Calculated net spin moments per atom of crystals that contain antimony

Listed here are net spin moments per atom for 10 crystals that contain antimony. They were obtained from calculations with FLEUR MaX-R8.1 at the PBEsol level. Mean atomic masses follow from the formula of each crystal and are not results of the calculations.

```
crystal	structure	mean atomic mass (u)	net moment per atom (μB)
Mn2SbAs	P-6m2	76.64	1.351
CeSb	rock salt	130.94	0.381
CsMnSb	P4/nmm	103.20	0.000
BaMnSb2	I4/mmm	108.95	0.000
TiCrCoNiSb2	R3m	76.83	0.499
CeAuBiSb	Pmm2	166.96	0.140
Fe2SbSe	P-6m2	78.11	0.621
Fe2Sb2PS	Pm	69.71	0.180
RbMnSb	P4/nmm	87.39	0.000
KMnSb	P4/nmm	71.93	0.000
```

The net spin moment per atom and the mean atomic mass show no consistent trend with respect to each other here.